Crystals of space group P-6m2 compared by mean nearest-neighbour distance and formation energy

The table lists the mean nearest-neighbour distance and formation energy of 6 crystals of space group P-6m2, calculated with PBEsol in VASP.

| crystal | mean nearest-neighbour distance (Å) | formation energy (eV/atom) |
|---|---|---|
| K10BrN3 | 2.88 | 0.1610 |
| KLi2CuS2 | 2.68 | -0.4932 |
| Li7Zn | 2.85 | -0.0277 |
| V4P2O | 2.09 | -0.8934 |
| TaW2N3 | 2.19 | -0.6301 |
| Zr2TaC3 | 2.19 | -0.5659 |

Crystals with a larger mean nearest-neighbour distance mostly have a higher formation energy as well. Of all entries, K10BrN3 has the largest mean nearest-neighbour distance, at 2.88 Å, while V4P2O has the smallest, at 2.09 Å.